# Table of transverse speed of sound and density for crystals that contain aluminium

We ran PET-OMat-S calculations in UPET 0.3.1 for 9 crystals that contain aluminium. The table shows the resulting transverse speed of sound and density.

| crystal | structure | transverse speed of sound (km/s) | density (g/cm³) |
|---|---|---|---|
| AlAgPtRu | F-43m | 1.941 | 11.81 |
| TiAlWMo | P4mm | 2.910 | 9.26 |
| AlGaInTe3 | C2/m | 1.887 | 5.91 |
| AlGaSbN | Pmm2 | 2.223 | 5.08 |
| AlGaInSb3 | Cc | 2.185 | 4.97 |
| AlGa3SbAs3 | Pm | 2.716 | 4.78 |
| AlInB4N6 | P3m1 | 6.216 | 4.56 |
| Ti4AlSiC2 | P-6m2 | 5.210 | 4.17 |
| Al2Ga4As3P3 | Cm | 3.261 | 4.05 |

- Where the transverse speed of sound is higher, the density is usually lower.
- Compare TiAlWMo (transverse speed of sound 2.910 km/s, density 9.26 g/cm³) with AlGaInSb3 (transverse speed of sound 2.185 km/s, density 4.97 g/cm³). Here the crystal with the higher transverse speed of sound has the higher density.
- AlInB4N6 and Al2Ga4As3P3 are another exception. AlInB4N6 has the higher transverse speed of sound, with 6.216 km/s against 3.261 km/s. Yet its density is higher, with 4.56 g/cm³ against 4.05 g/cm³.
- The highest transverse speed of sound in the table belongs to AlInB4N6, at 6.216 km/s. The lowest belongs to AlGaInTe3, at 1.887 km/s.

Calculations like these do not show which crystals can be made. A few of the crystals listed exist only on paper.